For 9 crystals that contain ruthenium, we compute the density and volume per atom with revPBE, using Quantum ESPRESSO 7.5, and collect the results in the table below. Unlike the other columns, the mean atomic mass is not a calculated result but follows from the formula.

<table>
<tr><th>crystal</th><th>density (g/cm³)</th><th>volume per atom (Å³)</th><th>mean atomic mass (u)</th></tr>
<tr><td>RuTe2 (Pa-3)</td><td>8.6</td><td>23.014</td><td>119</td></tr>
<tr><td>NbRu (CsCl type)</td><td>10.0</td><td>16.178</td><td>97</td></tr>
<tr><td>ZrPtRuSi2 (I-4m2)</td><td>9.3</td><td>15.902</td><td>89</td></tr>
<tr><td>NiRu2 (fluorite)</td><td>9.7</td><td>14.922</td><td>87</td></tr>
<tr><td>RuSe2 (Pa-3)</td><td>7.9</td><td>18.189</td><td>86</td></tr>
<tr><td>RuSi (CsCl type)</td><td>8.4</td><td>12.749</td><td>65</td></tr>
<tr><td>ZrNiRuSi2 (I-4m2)</td><td>6.9</td><td>14.827</td><td>61</td></tr>
<tr><td>SrRu2PbO6 (Amm2)</td><td>7.7</td><td>12.785</td><td>59</td></tr>
<tr><td>RuS2 (Pa-3)</td><td>6.0</td><td>15.177</td><td>55</td></tr>
</table>

Most crystals follow one pattern here: the higher the density, the higher the mean atomic mass. Compared with RuTe2, NiRu2 goes against the trend. It has a higher density, 9.7 g/cm³ instead of 8.6 g/cm³, and still its mean atomic mass of 87 u is lower than the 119 u of RuTe2. In RuTe2 the atoms are heavier than in NiRu2, but they also have more room, at 23.014 Å³ per atom against 14.922 Å³. Density is mean atomic mass divided by volume per atom, so the larger volume makes RuTe2 the less dense of the two. We see a steady rise of the density along RuS2 6.0 g/cm³, RuSe2 7.9 g/cm³, RuTe2 8.6 g/cm³, where each step swaps one element for the next heavier member of its group. NbRu has the highest density in the table (10.0 g/cm³), and RuS2 has the lowest density (6.0 g/cm³).